Comparing minimum direct gaps across crystals that contain titanium

Below, the table shows the minimum direct gaps of 11 crystals that contain titanium, as we calculate them with LDA in Elk 10.4.9. For the geometry, we rely on a prior relaxation with PBEsol. We do not calculate the mean atomic mass. We take it from the formula of each crystal.

| crystal | structure | minimum direct gap (eV) | mean atomic mass (u) |
|---|---|---|---|
| TiPtSi | half-Heusler | 1.67 | 90.3 |
| Ti3SnSe8 | P-4 | 0.91 | 74.5 |
| PbTiO3 | P4mm | 2.19 | 60.6 |
| BaSrHfTiO6 | I-4 | 2.53 | 54.7 |
| BaTiO3 | P4mm | 2.19 | 46.6 |
| TiNiSi | half-Heusler | 1.25 | 44.9 |
| SrTiO3 | cubic perovskite | 2.14 | 36.7 |
| ZrTiO4 | Cmmm | 2.20 | 33.8 |
| TiO2 | fluorite | 1.75 | 26.6 |
| TiSiC2 | P-4m2 | 0.30 | 25.0 |
| TiSiO4 | Cmmm | 1.01 | 23.3 |

The largest minimum direct gap we find is that of BaSrHfTiO6, 2.53 eV, and the smallest minimum direct gap is that of TiSiC2, 0.30 eV. We find no clear connection between the mean atomic mass and the minimum direct gap of these crystals.